Table of electron mean free path at 300 K, c-axis phonon-limited resistivity at 300 K and elastic constant C33 for crystals of space group P3m1 that contain nitrogen

For 11 crystals of space group P3m1 that contain nitrogen, electron mean free path at 300 K, c-axis phonon-limited resistivity at 300 K and elastic constant C33 were calculated with PBEsol using the unnamed plane-wave code and are tabulated below.

```
crystal     electron mean free path at 300 K (nm)  c-axis phonon-limited resistivity at 300 K (μΩ cm)  C33 (GPa)
Ti3NbAl2N2                                    6.2                                                  66      313.5
TaNbN                                         7.6                                                  12      447.5
Zr2HfC2N                                     14.5                                                  16      478.4
ZrNb2VN4                                      9.5                                                 134      644.2
ZrTaNb2N4                                    12.7                                                  67      651.6
TiNbMo2N4                                     3.1                                                 101      754.8
NbMo2CN2                                      6.3                                                  34      766.1
NbW2CN2                                       6.3                                                  28      777.9
TaMo2CN2                                      5.6                                                  36      780.3
Nb2Mo2CN3                                     9.0                                                  61      794.5
Ta2NbCN2                                      7.4                                                 109      834.5
```

These entries show no clear dependence of the c-axis phonon-limited resistivity at 300 K on the elastic constant C33. The elastic constant C33 ranges from 313.5 GPa for Ti3NbAl2N2 to 834.5 GPa for Ta2NbCN2.